The following table holds calculated density of states near the Fermi level and work function for 11 films that contain iridium. SIESTA was used with LDA for all of them. The atomic positions and cells had already been relaxed with r2SCAN.

| crystal | crystal structure | film | DOS within 0.2 eV of the Fermi level (states/eV per atom) | work function (eV) |
|---|---|---|---|---|
| IrRu3(100) | Imm2 | 4.1 Å | 1.8 | 4.602 |
| VIr3(311) | Cu3Au type | 5.7 Å | 1.2 | 4.736 |
| ZrIr2MoSi2(100) | Pmn2_1 | 5.7 Å | 0.8 | 4.465 |
| Ir3W(10-11) | P6_3/mmc | 16.1 Å | 0.7 | 4.921 |
| IrW(100) | Pmma | 11.1 Å | 0.7 | 4.848 |
| GaNiIrBi(100) | Pmn2_1 | 3.9 Å | 0.6 | 4.177 |
| TiIrSi2(001) | P2_1/m | 12.0 Å | 0.6 | 4.975 |
| BaIrGe(100) | P4/nmm | 6.3 Å | 0.4 | 1.957 |
| NiIrSiGe(110) | Pmm2 | 9.1 Å | 0.4 | 4.932 |
| PtIrSiGe(100) | Pmn2_1 | 10.8 Å | 0.4 | 4.920 |
| Al6Cu3Ir(11-20) | P3m1 | 8.3 Å | 0.3 | 4.628 |

For these crystals, knowing the work function does not help to guess the density of states near the Fermi level.